# Table of crystals that contain rhodium with computed volume per atom and density

We computed volume per atom and density with SevenNet-l3i5 in SevenNet 0.13.0 for 12 crystals that contain rhodium, and the table gives the results. Unlike the other columns, the mean atomic mass needs no calculation, since the formula fixes it.

| crystal | mean atomic mass (u) | volume per atom (Å³) | density (g/cm³) |
|---|---|---|---|
| Cu2PtRh (R3m) | 106.27 | 13.67 | 12.91 |
| Rh2Ru3 (C2/m) | 101.81 | 14.01 | 12.07 |
| RhRu11 (Pmm2) | 101.22 | 13.93 | 12.06 |
| ErRh3C (Pm-3m) | 97.60 | 14.49 | 11.19 |
| CoPd2Rh (C2/m) | 93.67 | 14.30 | 10.87 |
| Co2Rh3Ru (C2/m) | 87.94 | 13.18 | 11.08 |
| Al2RhRu (Pm) | 64.49 | 13.49 | 7.94 |
| CuRhO2 (R-3m) | 49.61 | 12.16 | 6.78 |
| Sr2RhO4 (I4/mmm) | 48.88 | 14.18 | 5.72 |
| ZnRh2O4 (spinel) | 47.89 | 11.56 | 6.88 |
| NiRh2O4 (spinel) | 46.93 | 11.42 | 6.82 |
| Al4CuRh (P4/mmm) | 45.73 | 16.95 | 4.48 |

The volume per atom and the mean atomic mass appear to vary independently across this table. The volume per atom hardly separates CoPd2Rh (14.30 Å³) from Sr2RhO4 (14.18 Å³), while the mean atomic mass does: 93.67 u for CoPd2Rh, 48.88 u for Sr2RhO4.